Density and net spin moment per atom of crystals that contain lutetium

This table contains calculated values of the density and net spin moment per atom for 9 crystals that contain lutetium. The calculations were made with r2SCAN in the unnamed code.

| crystal | density (g/cm³) | net moment per atom (μB) |
|---|---|---|
| Lu2NiO4 (I4/mmm) | 9.8 | 0.00 |
| Lu2Co3Si5 (Ibam) | 7.8 | 0.05 |
| Lu2WMoO8 (Immm) | 8.3 | 0.17 |
| LuMoO4 (Cmmm) | 7.4 | 0.17 |
| GdLu4Y3O12 (Pm) | 8.1 | 0.35 |
| LuCo2 (cubic Laves) | 11.1 | 0.74 |
| SrLuFe2O5 (P4/mmm) | 7.0 | 0.94 |
| SmLuIn2 (Heusler) | 8.5 | 1.48 |
| GdLuIn2 (Heusler) | 9.0 | 1.86 |

The density and the net spin moment per atom do not appear to be related in any clear way here. For the 5 crystals that contain oxygen, the net spin moment per atom averages 0.33 μB. The remaining crystals average 1.03 μB.